Calculated values of the phonon-limited resistivity at 300 K, density of states near the Fermi level and electron–phonon coupling constant for 10 crystals of three elements are collected in the table. The calculations used r2SCAN in the unnamed code.

\begin{tabular}{lrrr}
\hline
crystal & resistivity from phonons at 300 K (μΩ cm) & DOS within 0.2 eV of the Fermi level (states/eV per atom) & electron–phonon coupling λ \\
\hline
Ta3WSi2 (Fmm2) & 45.39 & 0.665 & 0.600 \\
GaMo2C (P6\_3/mmc) & 32.20 & 0.537 & 0.872 \\
Mo2AlC (P-6m2) & 28.95 & 0.566 & 0.552 \\
ZrTaSi (Fmmm) & 26.87 & 0.512 & 0.364 \\
AlCuW (Imma) & 26.18 & 0.287 & 0.242 \\
Nb2InC (P6\_3/mmc) & 24.23 & 0.428 & 0.383 \\
NbMoSi4 (C2/m) & 18.06 & 0.266 & 0.272 \\
Ti2CN (Pmmn) & 14.32 & 0.277 & 0.407 \\
SrGa2Pt3 (P6/mmm) & 10.41 & 0.244 & 0.323 \\
NbWMo2 (F-43m) & 5.81 & 0.455 & 0.298 \\
\hline
\end{tabular}

A higher phonon-limited resistivity at 300 K mostly goes with a higher density of states near the Fermi level in this table. NbMoSi4 goes against this tendency. Its phonon-limited resistivity at 300 K is higher than that of NbWMo2 (18.06 μΩ cm against 5.81 μΩ cm), yet its density of states near the Fermi level, 0.266 states/eV per atom, is lower than the 0.455 states/eV per atom of NbWMo2. For the density of states near the Fermi level, the extremes are Ta3WSi2 at 0.665 states/eV per atom and SrGa2Pt3 at 0.244 states/eV per atom.